Ionisation energy, electron affinity and band gap calculated for films with (10-10) faces

We calculated the ionisation energy, electron affinity and band gap of 7 films with (10-10) faces with LDA, using CP2K 2026.2, and collect the results in the table below. Prior to these calculations, the crystal structures were relaxed with PBEsol.

| crystal | crystal structure | film | ionisation energy (eV) | electron affinity (eV) | band gap (eV) |
|---|---|---|---|---|---|
| InAs(10-10) | wurtzite | 11.1 Å | 5.0 | 4.423 | 0.5 |
| ZnS(10-10) | P6_3mc | 4.4 Å | 4.9 | 4.256 | 0.6 |
| GaAs(10-10) | wurtzite | 10.4 Å | 5.0 | 4.068 | 0.9 |
| Sc2Al3InN6(10-10) | P31m | 4.9 Å | 4.6 | 2.969 | 1.6 |
| SnC(10-10) | wurtzite | 15.4 Å, H-capped | 4.4 | 2.289 | 2.1 |
| AlN(10-10) | wurtzite | 10.8 Å | 5.9 | 3.140 | 2.8 |
| SiC(10-10) | P6_3mc | 8.0 Å, H-capped | 5.0 | 2.187 | 2.8 |

The electron affinity and the band gap are inversely correlated: where the electron affinity is larger, the band gap is usually smaller. For AlN(10-10) and SnC(10-10) the trend is reversed: AlN(10-10) has the larger electron affinity of the two (3.140 eV against 2.289 eV), while its band gap is larger (2.8 eV against 2.1 eV).